For 13 crystals that contain selenium, the band gap and volume per atom were calculated with PBE in VASP. The results are listed in the table below.

```
crystal         structure  band gap (eV)  volume per atom (Å³)
Ru3Te5Se               Cm           0.00                 23.55
Hg5SeS4              Immm           0.00                 22.25
ZnGeSe2              R-3m           0.00                 21.07
InAgSe             P4/mmm           0.00                 29.05
AlCuMo2Se8             P2           0.00                 20.72
Ge6Sn3Te3Se2S4         Cm           0.38                 25.79
MgHgSe2             P-4m2           0.56                 28.76
GaAgSeS                Cc           0.56                 23.83
MgCd3Se4             P3m1           0.86                 29.10
ZnSe             wurtzite           1.18                 23.62
Mg3ZnSe2S2             Cm           2.25                 24.15
CaSeO4              F-43m           2.63                 17.53
Mg2SeS               Ima2           2.68                 24.91
```

The table shows no clear relation between volume per atom and band gap.